## Defect formation energy and maximum shift of a host atom calculated for point defects in crystals that contain silver

The table below lists the defect formation energy and maximum shift of a host atom of 12 point defects in crystals that contain silver. All values were calculated with PBE in Quantum ESPRESSO.

```
crystal,crystal structure,defect,defect formation energy (eV),max. shift of a host atom (Å)
AgAuTe4,P2/c,"Te interstitial, cell of 25 atoms",1.39,2.76
InAgO2,R-3m,"F interstitial, cell of 29 atoms",-1.09,0.34
AgBr,rock salt,"Br vacancy, cell of 31 atoms",1.72,0.31
KAgMo2C2,P-6m2,"Mo vacancy, cell of 23 atoms",2.20,0.20
AlAgRhRu,F-43m,"Al-on-Ru antisite, cell of 32 atoms",-1.49,0.15
Cs2AgSbCl6,Fm-3m,"Cs vacancy, cell of 29 atoms",4.01,0.13
Ag,fcc,"N interstitial, cell of 28 atoms",3.42,0.13
LiTa2AgO6,R3,"Ag vacancy, cell of 39 atoms",0.34,0.11
CaAg,Cmcm,"Ca vacancy, cell of 23 atoms",1.87,0.11
Na5Ag3O4,I4/mmm,"Na vacancy (10-fold site), cell of 23 atoms",1.87,0.11
In2Ag,I4/mcm,"In-on-Ag antisite, cell of 24 atoms",0.44,0.09
Sr2AgAuP2,P-6m2,"P-on-Ag antisite, cell of 24 atoms",0.78,0.08
```

The maximum shift of a host atom does not follow the defect formation energy in any clear way across this set. Of the crystals in the table, the Te interstitial in AgAuTe4 has the largest maximum shift of a host atom, at 2.76 Å, and the P-on-Ag antisite in Sr2AgAuP2 has the smallest, at 0.08 Å. Defect energies are for neutral defects, with atoms exchanged with the pure elements.